### Calculated mean nearest-neighbour distance and band gap for crystals that contain zinc

For 10 crystals that contain zinc, the mean nearest-neighbour distance and band gap were calculated with WC in SIESTA 5.4.2 and collected in the table below. Mean atomic masses were taken from the composition given by each formula and were not part of the calculated results.

```json
[
  {"crystal": "Zn3MoN4", "structure": "Pmn2_1", "mean nearest-neighbour distance (Å)": 1.93, "mean atomic mass (u)": 43.51, "band gap (eV)": 2.11},
  {"crystal": "LiZnN", "structure": "half-Heusler", "mean nearest-neighbour distance (Å)": 2.11, "mean atomic mass (u)": 28.78, "band gap (eV)": 0.67},
  {"crystal": "ZnF2", "structure": "rutile", "mean nearest-neighbour distance (Å)": 2.03, "mean atomic mass (u)": 34.46, "band gap (eV)": 3.87},
  {"crystal": "NaZnSb", "structure": "P4/nmm", "mean nearest-neighbour distance (Å)": 2.91, "mean atomic mass (u)": 70.04, "band gap (eV)": 0.00},
  {"crystal": "Zn4Hg4Se3S5", "structure": "Cm", "mean nearest-neighbour distance (Å)": 2.39, "mean atomic mass (u)": 91.32, "band gap (eV)": 0.62},
  {"crystal": "K2ZnCdBi2", "structure": "P-6m2", "mean nearest-neighbour distance (Å)": 3.11, "mean atomic mass (u)": 112.32, "band gap (eV)": 0.00},
  {"crystal": "ZnCdTeSe", "structure": "R3m", "mean nearest-neighbour distance (Å)": 2.55, "mean atomic mass (u)": 96.09, "band gap (eV)": 0.72},
  {"crystal": "Mg2ZnCd5O8", "structure": "Pm", "mean nearest-neighbour distance (Å)": 2.06, "mean atomic mass (u)": 50.25, "band gap (eV)": 0.23},
  {"crystal": "ZnSe2", "structure": "Pa-3", "mean nearest-neighbour distance (Å)": 2.50, "mean atomic mass (u)": 74.44, "band gap (eV)": 0.75},
  {"crystal": "ZnO", "structure": "P4_2/mnm", "mean nearest-neighbour distance (Å)": 1.94, "mean atomic mass (u)": 40.69, "band gap (eV)": 0.94}
]
```

The crystals with the larger mean nearest-neighbour distance generally had the smaller band gap. Not every crystal followed this tendency. ZnCdTeSe, with a mean nearest-neighbour distance of 2.55 Å, had a larger mean nearest-neighbour distance than Mg2ZnCd5O8 (2.06 Å), yet its band gap of 0.72 eV was larger than the 0.23 eV of Mg2ZnCd5O8. As is usual with WC, the calculated band gaps were expected to be smaller than measured values.